**Table of band gap, volume per atom and density, crystals of space group Cmmm**

Below, 7 crystals of space group Cmmm with their band gap, volume per atom and density, each value calculated at the MS1 level in VASP 6.6.1.

| crystal | band gap (eV) | volume per atom (Å³) | density (g/cm³) |
|---|---|---|---|
| AlMo | 0.0 | 15.1 | 6.74 |
| NbAl | 0.0 | 16.7 | 5.97 |
| TaAl | 0.0 | 16.4 | 10.52 |
| BiSbSeO2 | 0.0 | 17.9 | 8.21 |
| Sc3AlN4 | 0.8 | 10.8 | 4.18 |
| Sc3GaN4 | 1.0 | 11.2 | 4.85 |
| Sc3InN4 | 1.3 | 11.9 | 5.35 |

The highest density in the table belongs to TaAl (10.52 g/cm³), the lowest to Sc3AlN4 (4.18 g/cm³). As a rule, density and volume per atom go up together here: a higher density mostly comes with a larger volume per atom. Compare AlMo with NbAl: density 6.74 g/cm³ against 5.97 g/cm³, so AlMo has the higher density. Its volume per atom, 15.1 Å³, is still smaller than the 16.7 Å³ of NbAl. The relation used here is density equals mean atomic mass over volume per atom, times 1.6605 when the mass is in u, the volume in Å³ and the density in g/cm³. In the series Sc3AlN4 4.18 g/cm³, Sc3GaN4 4.85 g/cm³, Sc3InN4 5.35 g/cm³, only one element changes, down a group, and density increases each time.